Films with (10-10) faces and their surface energy, mean nearest-neighbour distance and density of states near the Fermi level

Each row of the table is one of 13 films with (10-10) faces. The columns give the surface energy, mean nearest-neighbour distance and density of states near the Fermi level. These are results of r2SCAN calculations in VASP.

```
crystal            crystal structure    film  surface energy (J/m²)  mean nearest-neighbour distance (Å)  DOS within 0.2 eV of the Fermi level (states/eV per atom)
Ta2C(10-10)                CdI2 type  13.4 Å                    3.9                               2.1616                                                       0.56
TiMoC2(10-10)                   R-3m   4.4 Å                    3.5                               1.9837                                                       0.45
Ta5NbN6(10-10)                 P-62m   9.0 Å                    3.3                               2.0251                                                       0.25
WB2(10-10)                  P6_3/mmc  10.1 Å                    3.3                               1.9021                                                       0.21
TaN(10-10)                     P-62m  16.5 Å                    2.9                               2.0836                                                       0.22
Ir(10-10)                        hcp  11.8 Å                    2.5                               2.6721                                                       1.35
Hf(10-10)                        hcp   5.5 Å                    2.1                               3.0087                                                       1.51
YMgTl(10-10)                   P-62m  19.4 Å                    1.3                               3.0104                                                       0.44
MgAl2AgAu2(10-10)              P-3m1   7.8 Å                    1.1                               2.6109                                                       0.23
NiAs(10-10)                NiAs type  15.6 Å                    0.9                               2.3886                                                       0.52
CaCdPb(10-10)                  P-62m  20.0 Å                    0.8                               3.0879                                                       0.25
NiS(10-10)                 NiAs type  11.8 Å                    0.6                               2.3264                                                       0.65
PtTe(10-10)                NiAs type   7.3 Å                    0.3                               2.7595                                                       0.52
```

No crystal in the table has a surface energy above that of Ta2C(10-10), which is 3.9 J/m². No crystal has one below that of PtTe(10-10), which is 0.3 J/m². As a rule, a higher surface energy goes with a smaller mean nearest-neighbour distance in this table. Compare Hf(10-10) with NiS(10-10). Hf(10-10) has a surface energy of 2.1 J/m², NiS(10-10) one of 0.6 J/m². Still, Hf(10-10) has a larger mean nearest-neighbour distance, with 3.0087 Å against 2.3264 Å. Ta2C(10-10) and WB2(10-10) also depart from the tendency: Ta2C(10-10) has the higher surface energy (3.9 J/m² against 3.3 J/m²), yet its mean nearest-neighbour distance is larger (2.1616 Å against 1.9021 Å). 3 crystals in the table contain tantalum. Their mean surface energy is 3.4 J/m². The mean for the others is 1.6 J/m².